The following table holds mean nearest-neighbour distance and formation energy of 8 crystals of space group P-3m1, as computed with PBE+D3(BJ) in VASP.

| crystal | mean nearest-neighbour distance (Å) | formation energy (eV/atom) |
|---|---|---|
| HfTeSe | 2.7326 | -0.9203 |
| Zr2Pt3Se10 | 2.5865 | -0.7632 |
| Hf2Pt3Se10 | 2.5786 | -0.7576 |
| TaWSe4 | 2.5650 | -0.6659 |
| Ti2Pt3Se10 | 2.5353 | -0.6510 |
| Nb2TeS3 | 2.5179 | -0.9577 |
| HfGa2CdO6 | 1.9804 | -2.1517 |
| Al2B4AsN5 | 1.8245 | -0.2419 |

For this set, knowing the formation energy tells us little about the mean nearest-neighbour distance. The formation energy spans from -2.1517 eV/atom for HfGa2CdO6 to -0.2419 eV/atom for Al2B4AsN5.